**The maximum gap near the Fermi level and substitution energy of silicon-doped crystals**

I used the unnamed code with rVV10 to calculate the maximum gap near the Fermi level and substitution energy for 7 silicon-doped crystals. The table gives the values I obtained.

| crystal | crystal structure | defect | max. gap near the Fermi level (eV) | substitution energy (eV) |
|---|---|---|---|---|
| BN | P-6m2 | Si-doped, cell of 48 atoms | 1.8 | 8.201 |
| WS2 | P6_3/mmc | Si-doped, cell of 24 atoms | 0.7 | 3.651 |
| Bi2Te3 | R-3m | Si-doped, cell of 35 atoms | 0.3 | 2.664 |
| GeBi2Te4 | R-3m | Si-doped, cell of 28 atoms | 0.4 | 1.180 |
| GeSe | Pnma | Si-doped, cell of 32 atoms | 0.8 | 0.559 |
| SbAs3Te6 | P2_1/m | Si-doped, cell of 40 atoms | 0.3 | 0.413 |
| AgNO2 | Imm2 | Si-doped, cell of 32 atoms | 1.1 | -2.930 |

I found the highest substitution energy for Si-doped BN, at 8.201 eV, while the lowest belongs to Si-doped AgNO2, at -2.930 eV. The maximum gap near the Fermi level and the substitution energy do not seem to be related in any clear way here. All defects I considered are neutral. Their energies refer to atoms exchanged with the pure elements.